**Calculated band gaps of crystals that contain nitrogen**

For 13 crystals that contain nitrogen, the band gaps were calculated with SCAN using GPAW. The results are given in the table. Structural relaxation was carried out beforehand with PBE. Values of the mean atomic mass were obtained from the formula, not from the calculations.

```
crystal      structure  mean atomic mass (u)  band gap (eV)
WN             WC type                  98.9           0.00
WN           rock salt                  98.9           0.00
InBiN2            R-3m                  88.0           0.00
Ga3As2N           P3m1                  62.2           0.00
YIn2N3            Immm                  60.1           0.60
YInN2             R-3m                  57.9           1.86
NbN            WC type                  53.5           0.00
GaInN2            R-3m                  53.1           0.74
Y3AlN4           P-43m                  43.7           1.04
InAlN2            R-3m                  42.5           2.09
ZnGeN2            R-3m                  41.5           0.97
Sc2Al3In3N8       Cmm2                  39.2           1.88
ScN          rock salt                  29.5           0.41
```

With some exceptions, the crystals with a higher mean atomic mass are those with a smaller band gap. One deviation concerns YInN2 and ScN: with 57.9 u against 29.5 u, YInN2 has the higher mean atomic mass, yet its band gap, 1.86 eV, is larger than the 0.41 eV of ScN. The 3 crystals that contain aluminium have a mean band gap of 1.67 eV, compared with 0.46 eV for the others.